# Crystals that contain iodine compared by effective electron mass and minimum direct gap

The rows hold 7 crystals that contain iodine. Their effective electron mass and minimum direct gap are calculated values, obtained with PBE+D3 in GPAW 26.7.0. Before these calculations, each structure was relaxed with PBE+D3(BJ). Mean atomic masses follow from the formulas. They are not results of the calculations.

| crystal | structure | mean atomic mass (u) | electron mass (mₑ) | minimum direct gap (eV) |
|---|---|---|---|---|
| Zn2PI | R3m | 72 | 0.161 | 0.81 |
| BeI2 | Ibam | 88 | 0.938 | 4.00 |
| BiSbI6 | R3 | 137 | 0.504 | 2.16 |
| Ag4I3Cl | P3m1 | 106 | 0.238 | 1.11 |
| LuTlPI | R3m | 134 | 0.588 | 2.31 |
| CdHgI4 | P-4m2 | 137 | 0.228 | 1.51 |
| Ag3AuI4 | P3m1 | 129 | 0.192 | 1.01 |

Where the minimum direct gap is larger, the effective electron mass is mostly larger too. Compare CdHgI4 with Ag4I3Cl. The minimum direct gap is 1.51 eV for CdHgI4 and 1.11 eV for Ag4I3Cl. The effective electron mass is 0.228 mₑ and 0.238 mₑ. So CdHgI4 has the larger minimum direct gap and yet the smaller effective electron mass.